# Densities of crystals of space group P-6m2

The table gives calculated densities for 6 crystals of space group P-6m2. The calculations were done in the unnamed plane-wave code at the PBEsol level. Unlike the other columns, the mean atomic mass is taken from the formula and not from the calculations.

| crystal | mean atomic mass (u) | density (g/cm³) |
|---|---|---|
| Au3Sb | 178 | 15.41 |
| TaWC2 | 97 | 15.00 |
| IrMo3 | 120 | 13.21 |
| In3Ag4Au | 122 | 10.30 |
| Co3Pd | 71 | 10.10 |
| Sr4Al3GaGe4 | 66 | 4.45 |

Looking at the density, the two ends are Au3Sb (15.41 g/cm³) and Sr4Al3GaGe4 (4.45 g/cm³). Most of the time, the crystals whose mean atomic mass is higher are also the ones whose density is higher. In3Ag4Au and TaWC2 depart from this pattern. The mean atomic mass is higher for In3Ag4Au (122 u) than for TaWC2 (97 u), yet the density of In3Ag4Au, at 10.30 g/cm³, is lower than the 15.00 g/cm³ found for TaWC2. Although In3Ag4Au has the heavier atoms, they are spread over more volume, 19.61 Å³ versus 10.76 Å³ for TaWC2. That is why In3Ag4Au is the less dense of the two.